### Calculated ionisation energy, band gap and surface energy across films that contain tellurium

The values of ionisation energy, band gap and surface energy in the table come from PBE calculations in Quantum ESPRESSO on 18 films that contain tellurium.

```
crystal	crystal structure	film	ionisation energy (eV)	band gap (eV)	surface energy (J/m²)
Zn4CdTe2S3(11-20)	R3m	4.1 Å	5.789	2.502	0.16
MgZnTe2(110)	Pmc2_1	3.9 Å	5.617	2.453	0.21
Zn5TeSe4(100)	I-4m2	4.1 Å	5.394	1.964	0.22
Mg5Te2S3(100)	I-4m2	6.4 Å	5.176	1.920	0.44
Zn5TeSeS3(100)	Imm2	4.0 Å	5.152	1.812	0.24
Mg2Zn2HgTe5(11-20)	R3m	9.1 Å	5.405	1.500	0.21
ZnCd3Te2Se2(010)	Cm	6.6 Å	5.449	1.488	0.23
Cd5Te2Se2S(11-20)	R3m	6.7 Å	5.525	1.433	0.24
SnPbTeS(010)	Cm	4.4 Å	4.700	1.283	0.14
ZnCd2Hg2Te5(11-20)	R3m	9.3 Å	5.156	1.012	0.14
SbAsTe2S(010)	C2/m	8.1 Å	4.848	0.960	0.12
AgInTe2(100)	P-42_1m	7.3 Å	5.057	0.750	0.00
Y2Te2O(11-20)	P-6m2	6.0 Å	4.291	0.719	0.45
BaCd2TeC(11-20)	P3m1	4.4 Å	3.400	0.683	0.34
InSbTe3(010)	Cc	16.3 Å	5.256	0.670	0.12
PtTeSe(11-20)	P3m1	3.9 Å	4.653	0.495	0.49
Te5Se(100)	P2	17.4 Å	4.999	0.398	0.40
BiSb3Te4S2(010)	Cm	6.3 Å	4.737	0.212	0.29
```

The ionisation energy reaches its maximum for Zn4CdTe2S3(11-20) (5.789 eV) and its minimum for BaCd2TeC(11-20) (3.400 eV). Crystals with a higher ionisation energy mostly have a larger band gap as well. InSbTe3(010) and SnPbTeS(010) run against this tendency: InSbTe3(010) has the higher ionisation energy of the two (5.256 eV against 4.700 eV), yet its band gap, 0.670 eV, is smaller than that of SnPbTeS(010), 1.283 eV. Zn5TeSeS3(100) and AgInTe2(100) have nearly the same ionisation energy (5.152 eV and 5.057 eV) but clearly different values of the band gap (1.812 eV and 0.750 eV).